Listed below are the volume per atom, band gap and density of 8 crystals that contain nitrogen, as obtained from calculations at the SCAN level with VASP 6.6.1.

| crystal | structure | volume per atom (Å³) | band gap (eV) | density (g/cm³) |
|---|---|---|---|---|
| Al3P2N | P3m1 | 16.781 | 0.56 | 2.6 |
| AlBPN | P3m1 | 11.393 | 1.66 | 3.0 |
| Si3N4 | P6_3/m | 10.347 | 4.98 | 3.2 |
| TiNbVN3 | P3m1 | 9.681 | 0.00 | 6.7 |
| HfSn2N4 | P2_1/m | 16.344 | 1.21 | 6.8 |
| ZnCd3N | Pm-3m | 18.993 | 0.00 | 7.3 |
| Hf3Nb3CrN7 | Cm | 10.982 | 0.00 | 10.4 |
| TiTaN2 | Imm2 | 10.201 | 0.00 | 10.5 |

On the whole, a higher density is accompanied by a smaller band gap. Si3N4 and Al3P2N go against this tendency. Si3N4 has the higher density of the two (3.2 g/cm³ against 2.6 g/cm³). Yet its band gap is larger: 4.98 eV against 0.56 eV.